### Electronic permittivity, elastic constant C33 and elastic constant C13 across crystals of space group R-3

Below are electronic permittivity, elastic constant C33 and elastic constant C13 of 10 crystals of space group R-3. The values come from r2SCAN calculations run in the unnamed plane-wave code.

| crystal | electronic relative permittivity | C33 (GPa) | C13 (GPa) |
|---|---|---|---|
| Ca2ScBiO6 | 4.4 | 155.1 | 77.77 |
| ZnGeO3 | 4.0 | 282.3 | 103.57 |
| MgSnO3 | 3.6 | 247.0 | 84.82 |
| LiNbO3 | 4.2 | 132.3 | 19.30 |
| MgGeO3 | 3.4 | 313.9 | 86.41 |
| ZnSnO3 | 4.3 | 228.7 | 101.29 |
| ScAl3O6 | 3.3 | 339.5 | 75.44 |
| Al3InO6 | 3.3 | 328.5 | 74.89 |
| NaNbO3 | 3.7 | 102.4 | 32.58 |
| Al3GaO6 | 3.2 | 351.9 | 79.78 |

As a rule, the electronic permittivity is lower in crystals whose elastic constant C33 is higher. ZnSnO3 and NaNbO3 go against this tendency. ZnSnO3 has the higher elastic constant C33 (228.7 GPa against 102.4 GPa), yet its electronic permittivity is higher: 4.3 against 3.7. At the top of the electronic permittivity range is Ca2ScBiO6 with 4.4. At the bottom is Al3GaO6 with 3.2. Mean electronic permittivity: 3.3 for the 3 crystals that contain aluminium, 3.9 for the rest.